### Data set on crystals that contain iridium: mean nearest-neighbour distance and density

This section reports the mean nearest-neighbour distance and density of 8 crystals that contain iridium. The values were calculated with the chgnet package, using CHGNet 0.3.0. Mean atomic masses were derived from the formulas and are not outputs of the calculations.

| crystal | structure | mean atomic mass (u) | mean nearest-neighbour distance (Å) | density (g/cm³) |
|---|---|---|---|---|
| IrRu | R-3m | 146.6 | 2.7188 | 17.10 |
| Ir3Ru4 | P3m1 | 140.1 | 2.6721 | 16.38 |
| LiIr | WC type | 99.6 | 2.6674 | 12.14 |
| Al4GaIr5 | P4/mmm | 113.9 | 2.6104 | 13.68 |
| Ti3Ir | Pm-3n | 84.0 | 2.5883 | 8.77 |
| Co3Ir | P6_3/mmc | 92.3 | 2.5068 | 13.19 |
| NbIr2RuO8 | Cmm2 | 58.9 | 2.0022 | 8.65 |
| TiIrO4 | I-4m2 | 50.7 | 1.9770 | 6.99 |

Of the crystals listed, IrRu has the largest mean nearest-neighbour distance, 2.7188 Å, and TiIrO4 has the smallest mean nearest-neighbour distance, 1.9770 Å. In general, the mean atomic mass is higher where the mean nearest-neighbour distance is larger. A counterexample is LiIr, whose mean nearest-neighbour distance (2.6674 Å) is larger than that of Al4GaIr5 (2.6104 Å) but whose mean atomic mass (99.6 u) is lower than the value for Al4GaIr5 (113.9 u).